This table gathers calculated values of work function and density of states near the Fermi level for 18 films with (001) faces. The calculations used SCAN and were run in GPAW. All structures had been relaxed with PBE before these calculations.

```
crystal        crystal structure                     film  work function (eV)  DOS within 0.2 eV of the Fermi level (states/eV per atom)
TaC(001)               rock salt                   11.2 Å                3.64                                                       0.31
WSi2(001)                      –  12 Å, Si at the surface                4.64                                                       0.31
TaNb2C3(001)              I4/mmm                    6.7 Å                3.42                                                       0.35
Al2Ga(001)                I4/mmm                   17.6 Å                4.31                                                       0.38
Ca2Ag7(001)                 Cmcm                   21.4 Å                4.01                                                       0.39
LaLu2Se3(001)                  –   9 Å, Lu at the surface                3.05                                                       0.40
Cd(001)                        –  11 Å, Cd at the surface                4.33                                                       0.42
W3Si4Ge2(001)                  –  12 Å, Ge at the surface                4.65                                                       0.51
BaPtGe(001)                P2_13                   10.3 Å                2.98                                                       0.54
TiAl4(001)                     –  10 Å, Al at the surface                3.80                                                       0.57
TiTaSi4(001)                   –   9 Å, Ta at the surface                4.25                                                       0.58
CuAuSn2(001)                Pnnm                    6.5 Å                4.57                                                       0.64
W3Si4As2(001)                  –  12 Å, As at the surface                5.02                                                       0.68
TiSi2(001)                     –   9 Å, Ti at the surface                3.71                                                       0.72
Ta2Au(001)                     –  10 Å, Au at the surface                5.11                                                       0.89
BaSi(001)                   Cmcm                    8.3 Å                2.56                                                       0.91
ZrNi(001)                   Cmcm                    6.1 Å                3.92                                                       0.97
Ta2Mo(001)                  Fmmm                    6.8 Å                4.75                                                       1.10
```

The work function does not follow the density of states near the Fermi level in any obvious way here.